**Outward shift of the neighbours, maximum shift of a host atom, gap between filled and empty levels and maximum atomic spin moment across point defects in crystals that contain molybdenum**

For 6 point defects in crystals that contain molybdenum, we calculated the outward shift of the neighbours, maximum shift of a host atom, gap between filled and empty levels and maximum atomic spin moment. The calculations used PBE and were carried out in VASP.

| crystal | crystal structure | defect | mean outward shift of neighbours (Å) | max. shift of a host atom (Å) | gap between filled and empty levels (eV) | max. spin moment of an atom (μB) |
|---|---|---|---|---|---|---|
| KAlMo2O8 | P-3m1 | Mo vacancy, cell of 35 atoms | −0.50 | 1.810 | 0.63 | 0.7 |
| W3MoO12 | P4 | W vacancy (site 3 of 3), cell of 31 atoms | −0.41 | 1.781 | 0.00 | 0.3 |
| MoSBr | F-43m | Br-on-Mo antisite, cell of 24 atoms | 0.53 | 0.589 | 0.00 | 0.1 |
| Ba2NiMoO6 | Fm-3m | Ba vacancy, cell of 29 atoms | 0.05 | 0.285 | 0.00 | 1.6 |
| WMoO6 | P4mm | W vacancy, cell of 31 atoms | −0.01 | 0.282 | 0.00 | 0.0 |
| ZrHf2MoO8 | Amm2 | O vacancy (site 3 of 6), cell of 23 atoms | −0.09 | 0.206 | 0.95 | 1.7 |

Crystals with a larger gap between filled and empty levels tend to have a larger maximum atomic spin moment as well. The Mo vacancy in KAlMo2O8 and the Ba vacancy in Ba2NiMoO6 go against this tendency. The Mo vacancy in KAlMo2O8 has the larger gap between filled and empty levels, 0.63 eV against 0.00 eV. Yet its maximum atomic spin moment is smaller, 0.7 μB against 1.6 μB.